Volume per atom and elastic constant C33 of crystals of space group P6/mmm

For this report, 10 crystals of space group P6/mmm were studied. Their volume per atom and elastic constant C33, as calculated with PBEsol in the unnamed code, are shown in the table.

\begin{tabular}{lrr}
\hline
crystal & volume per atom (Å³) & C33 (GPa) \\
\hline
TaB2 & 9.0 & 473.93 \\
CeYCo6B4 & 10.6 & 329.96 \\
ThRu3B2 & 13.2 & 406.28 \\
Cu3W4 & 13.7 & 500.28 \\
GaRh3Ge2 & 16.3 & 321.84 \\
LaPd2Si3 & 16.9 & 251.06 \\
ThZn2 & 20.6 & 87.92 \\
NaHg2 & 23.2 & 52.51 \\
LaAg2 & 23.3 & 48.04 \\
WS3 & 27.3 & 216.96 \\
\hline
\end{tabular}

As a rough trend, the elastic constant C33 is lower for crystals whose volume per atom is larger. Cu3W4 departs from this tendency: its volume per atom is larger than that of CeYCo6B4 (13.7 Å³ against 10.6 Å³), yet its elastic constant C33 is higher (500.28 GPa against 329.96 GPa).

A mean elastic constant C33 of 403.39 GPa is found for the 3 crystals that contain boron, while the other crystals have a mean of 211.23 GPa. Among these crystals, the elastic constant C33 is highest for Cu3W4 (500.28 GPa) and lowest for LaAg2 (48.04 GPa).